For 18 crystals of space group P4/mmm that contain platinum, the Poisson's ratio, Debye temperature and volume per atom were calculated with SevenNet-l3i5 using SevenNet, and the results are collected in the table. The mean atomic mass in the table was not a result of the calculations but followed from the formula of each crystal.

```
crystal   Poisson's ratio  elastic Debye temperature (K)  mean atomic mass (u)  volume per atom (Å³)
Y2ZnPt             0.3764                            197                 109.6                22.395
Zr2CuPt            0.4031                            210                 110.3                18.179
Pt2SeS             0.3965                            208                 125.3                17.610
AgPt               0.3856                            210                 151.5                16.799
AuPt               0.4042                            188                 196.0                16.741
NiPt2Sn            0.3720                            246                 141.9                15.666
HfCoPt6            0.3514                            273                 176.0                15.633
MnPt               0.3832                            260                 125.0                15.214
MnFePt6            0.3272                            296                 160.2                14.911
CoNiPt6            0.3508                            284                 161.0                14.650
CoNiPt4            0.3277                            302                 149.7                13.798
NiPtRu2            0.3637                            313                 114.0                13.702
Fe3Pt2             0.2854                            232                 111.5                13.509
Ni5Pd2Pt           0.3501                            334                  87.7                12.834
Mn2Ni5Pt           0.3295                            373                  74.8                12.032
Fe2Ni5Pt           0.3302                            374                  75.0                11.760
CoNi6Pt            0.3430                            405                  75.8                11.497
Co2Ni5Pt           0.3266                            438                  75.8                11.479
```

Across the table, the Poisson's ratio was generally higher for crystals whose volume per atom was larger. MnFePt6 did not follow this tendency. Its volume per atom was larger than that of Ni5Pd2Pt (14.911 Å³ against 12.834 Å³), yet its Poisson's ratio was lower, at 0.3272 against 0.3501. We compared the 3 crystals that contain iron with the rest: their mean Poisson's ratio was 0.3143, compared with 0.3643 for the others.